## Crystals of space group P-3m1: calculated mean nearest-neighbour distance, effective hole mass and minimum optical phonon frequency

This entry collects mean nearest-neighbour distance, effective hole mass and minimum optical phonon frequency for 10 crystals of space group P-3m1. The values come from PBEsol calculations carried out in Quantum ESPRESSO 7.5.

| crystal | mean nearest-neighbour distance (Å) | hole mass (mₑ) | min. optical phonon at Γ (cm⁻¹) |
|---|---|---|---|
| ScGaCu2O4 | 1.882 | 1.299 | 50.45 |
| Li6I3N | 2.456 | 1.173 | 44.29 |
| Mg2ZnO3 | 2.106 | 1.068 | 138.72 |
| Zr2SN2 | 2.257 | 0.413 | 161.50 |
| KAu3Se2 | 2.642 | 0.339 | 40.83 |
| SrMg2Sb2 | 2.956 | 0.236 | 75.05 |
| BaMg2Sb2 | 3.006 | 0.224 | 70.13 |
| CaMg2Sb2 | 2.916 | 0.206 | 77.97 |
| Mg3As2 | 2.666 | 0.164 | 108.94 |
| CaZn2As2 | 2.595 | 0.143 | 66.64 |

The effective hole mass is largest for ScGaCu2O4, at 1.299 mₑ, and smallest for CaZn2As2, at 0.143 mₑ. As a rule, though not always, a larger effective hole mass comes with a smaller mean nearest-neighbour distance.

The tendency does not hold for SrMg2Sb2 and CaZn2As2. Although SrMg2Sb2 has a larger effective hole mass (0.236 mₑ, against 0.143 mₑ for CaZn2As2), its mean nearest-neighbour distance of 2.956 Å is larger than the 2.595 Å of CaZn2As2. Moving one element down its group gives the series CaMg2Sb2 0.206 mₑ, SrMg2Sb2 0.236 mₑ, BaMg2Sb2 0.224 mₑ. The effective hole mass goes up at some steps and down at others. Among the 3 crystals that contain antimony, the effective hole mass averages 0.222 mₑ. Among the remaining crystals it averages 0.657 mₑ.